## Computed volume per atom and elastic constant C13 for crystals of space group R3m

For 9 crystals of space group R3m, the volume per atom and elastic constant C13 given in the table were obtained from PET-OMat-S calculations performed with UPET.

```
crystal	volume per atom (Å³)	C13 (GPa)
MgHgS2	24.948	34.2
MgPtAs2	24.483	49.8
SrAg4SbP	22.122	31.1
Al4Sb2PN	22.102	44.2
AlCu2Pt	13.356	102.5
Li3Nb2Ir3B	13.247	117.4
CoNi2Pd2	12.822	108.9
V2GaC	12.004	103.2
Ti4AlCN4	9.594	149.6
```

Of all entries, Ti4AlCN4 shows the highest elastic constant C13, 149.6 GPa, and SrAg4SbP the lowest, 31.1 GPa. The volume per atom tends to decrease as the elastic constant C13 increases, so that crystals whose elastic constant C13 is higher mostly show a smaller volume per atom. For Li3Nb2Ir3B and V2GaC the tendency does not hold. With 117.4 GPa, the elastic constant C13 of Li3Nb2Ir3B is higher than the 103.2 GPa of V2GaC, yet its volume per atom, 13.247 Å³, is larger than 12.004 Å³.